Films with (010) faces that contain tellurium and their calculated electron affinity, minimum direct gap and ionisation energy

Calculations with PBE in VASP 6.6.1 supply the electron affinity, minimum direct gap and ionisation energy of 16 films with (010) faces that contain tellurium, and these values make up the table below. The structures on which these results rest had been relaxed with PBEsol beforehand.

\begin{tabular}{lrrrrr}
\hline
crystal & crystal structure & film & electron affinity (eV) & minimum direct gap (eV) & ionisation energy (eV) \\
\hline
Pb2TeS(010) & C2/m & 11.0 Å & 4.22 & 0.32 & 4.441 \\
CdHg2Te3(010) & Imm2 & 20.7 Å & 4.58 & 0.37 & 4.958 \\
ScGe2SbTe5(010) & Cm & 8.9 Å & 4.33 & 0.42 & 4.595 \\
GeSnSb2Te5(010) & Cm & 12.2 Å & 3.96 & 0.54 & 4.453 \\
Ge2SnTe3(010) & Cm & 8.5 Å & 3.96 & 0.54 & 4.468 \\
Ge3Sn3Te3SeS2(010) & Cm & 6.2 Å & 3.99 & 0.55 & 4.460 \\
Ge3Sn2Te3Se2(010) & Cm & 8.3 Å & 3.95 & 0.68 & 4.485 \\
Pb5Te2Se2S(010) & R3m & 6.6 Å & 3.97 & 0.69 & 4.514 \\
SnPb2TeSe2(010) & Imm2 & 12.4 Å & 3.49 & 0.70 & 4.194 \\
InTe(010) & C2/m & 8.9 Å & 4.40 & 0.70 & 4.950 \\
GeSnTeSe(010) & Cm & 4.2 Å & 3.84 & 0.74 & 4.494 \\
Pb6Te3Se2S(010) & C2/m & 13.2 Å & 3.92 & 0.77 & 4.651 \\
LiAuTe4(010) & P2/c & 4.4 Å & 4.07 & 1.06 & 4.974 \\
RbHfAgTe3(010) & P2\_1/m & 8.3 Å & 3.43 & 1.27 & 4.606 \\
ZnCd3HgTe5(010) & Cm & 9.1 Å & 3.83 & 1.32 & 5.148 \\
ZnCdHgTe3(010) & Imm2 & 4.5 Å & 3.54 & 1.57 & 5.107 \\
\hline
\end{tabular}

The minimum direct gap ranges from 0.32 eV for Pb2TeS(010) to 1.57 eV for ZnCdHgTe3(010). A larger electron affinity is generally accompanied by a smaller minimum direct gap in this table. The tendency does not hold in every case. Compare InTe(010) and GeSnSb2Te5(010): the former has the larger electron affinity (4.40 eV against 3.96 eV), but its minimum direct gap is larger (0.70 eV against 0.54 eV). The 3 crystals that contain cadmium have a mean minimum direct gap of 1.09 eV, the others one of 0.69 eV. The crystals GeSnTeSe(010) and ZnCd3HgTe5(010) have nearly the same electron affinity (3.84 eV and 3.83 eV) but clearly different minimum direct gaps (0.74 eV and 1.32 eV).